### Calculated maximum atomic spin moment and density of states near the Fermi level of films that contain phosphorus

Below are 11 films that contain phosphorus with their maximum atomic spin moment and density of states near the Fermi level. All values come from PBE calculations run in SIESTA. Before these calculations, all structures had been relaxed with PBEsol.

| crystal | crystal structure | film | max. spin moment of an atom (μB) | DOS within 0.2 eV of the Fermi level (states/eV per atom) |
|---|---|---|---|---|
| ScMnNi2P2(010) | Pmc2_1 | 6.9 Å | 2.88 | 0.625 |
| CaMn2P2(11-20) | P-3m1 | 7.5 Å | 2.82 | 0.647 |
| BaMn2P2(101) | – | 11 Å, P at the surface | 2.97 | 0.663 |
| Ba3Mn6Sb2P4(101) | – | 11 Å, Sb at the surface | 3.12 | 0.692 |
| MnFeP2(010) | Pmn2_1 | 15.5 Å | 2.14 | 0.708 |
| V3AsP2(10-10) | – | 8 Å, As at the surface | 0.78 | 0.820 |
| V3P2S(10-10) | – | 8 Å, S at the surface | 1.04 | 0.915 |
| LaCo2P2(101) | I4/mmm | 3.5 Å | 0.43 | 0.939 |
| V3P2Se(10-10) | – | 8 Å, Se at the surface | 0.97 | 0.989 |
| FeCo2WP2(100) | Pmn2_1 | 7.2 Å | 2.06 | 0.998 |
| VNiP(110) | half-Heusler | 3.8 Å | 1.98 | 1.156 |

The density of states near the Fermi level is highest for VNiP(110) and lowest for ScMnNi2P2(010), with values of 1.156 states/eV per atom and 0.625 states/eV per atom. Crystals with a higher density of states near the Fermi level mostly have a smaller maximum atomic spin moment.

FeCo2WP2(100) and V3AsP2(10-10) break the pattern. FeCo2WP2(100) has the higher density of states near the Fermi level, 0.998 states/eV per atom to 0.820 states/eV per atom, but its maximum atomic spin moment is larger, 2.06 μB to 0.78 μB. Similar densities of states near the Fermi level do not imply similar maximum atomic spin moments: V3P2Se(10-10) and FeCo2WP2(100) have densities of states near the Fermi level of 0.989 states/eV per atom and 0.998 states/eV per atom but maximum atomic spin moments of 0.97 μB and 2.06 μB. Crystals that contain manganese (5 of them) average 0.667 states/eV per atom in density of states near the Fermi level, compared with 0.970 states/eV per atom for the remaining entries.